Here you find 11 crystals of space group P-4m2 that contain tin with their Young's modulus, density, volume per atom and bulk modulus, each calculated with PET-OMAD-S in UPET.

```
crystal     Young's modulus (GPa)  density (g/cm³)  volume per atom (Å³)  bulk modulus (GPa)
GeSn2Pb4C                   31.82            7.728                 30.91                42.3
GeSnPb2                     37.87            7.226                 34.80                37.9
Ge6SnPb5                    38.14            7.073                 31.12                41.7
Si6GeSn4C                   81.11            4.494                 22.41                70.9
Si3Sn                       91.07            3.633                 23.19                71.2
Si2GeSn                     92.16            4.288                 23.96                65.8
Si5Ge6Sn                    97.55            4.313                 22.30                70.3
Mg2Cu2SnSb                  97.75            5.947                 19.37                69.4
Si7Sn                      102.24            3.033                 21.58                78.9
ZrHfNi2Sn2                 177.77            9.339                 18.51               125.8
SnC3                       298.88            6.326                 10.15               200.4
```

The Young's modulus ranges from 31.82 GPa for GeSn2Pb4C up to 298.88 GPa for SnC3. In general, a larger volume per atom goes with a lower Young's modulus in this table.

The tendency breaks for Si2GeSn and Si6GeSn4C. With 23.96 Å³ against 22.41 Å³, the volume per atom of Si2GeSn is larger, yet its Young's modulus (92.16 GPa) is higher than that of Si6GeSn4C (81.11 GPa). The 3 crystals that contain lead have a mean Young's modulus of 35.94 GPa. The others average 129.82 GPa.

The results do not show whether all of these crystals can be made. Some are known only from calculations.